Here are the maximum atomic spin moment and maximum gap near the Fermi level of 10 point defects in crystals that contain barium, as obtained from PBE calculations with GPAW. Before these calculations, the structures had been relaxed with PBEsol.

\begin{tabular}{lrrrr}
\hline
crystal & crystal structure & defect & max. spin moment of an atom (μB) & max. gap near the Fermi level (eV) \\
\hline
BaZrB2O6 & R-3 & In-doped, cell of 40 atoms & 0.04 & 4.3 \\
Ba2HfTiO6 & Fm-3m & Ba vacancy, cell of 39 atoms & 0.00 & 2.7 \\
BaSi6N8 & Imm2 & 12.5\% C & 0.21 & 2.0 \\
BaZrO3 & I4/mcm & 16.7\% N & 0.27 & 1.8 \\
BaB2S4 & Cc & B vacancy (3-fold site), cell of 27 atoms & 0.27 & 1.3 \\
BaSrMgTeO6 & F-43m & 8.33\% N & 0.27 & 1.0 \\
BaTi2PbO6 & Pmm2 & 8.33\% N & 0.26 & 0.9 \\
BaTiO3 & R3m & 16.7\% N & 0.28 & 0.8 \\
BaSrTi2O6 & R3m & 16.7\% N & 0.27 & 0.6 \\
BaFe2S4 & P6\_322 & Ni-doped, cell of 28 atoms & 2.69 & 0.3 \\
\hline
\end{tabular}

The extremes of the maximum gap near the Fermi level are In-doped BaZrB2O6 at 4.3 eV and Ni-doped BaFe2S4 at 0.3 eV. The maximum atomic spin moment and the maximum gap near the Fermi level tend to move in opposite directions in this table. BaZrO3 with 16.7% N has a larger maximum atomic spin moment than BaTi2PbO6 with 8.33% N (0.27 μB vs. 0.26 μB), yet the maximum gap near the Fermi level of BaZrO3 with 16.7% N is larger: 1.8 eV vs. 0.9 eV.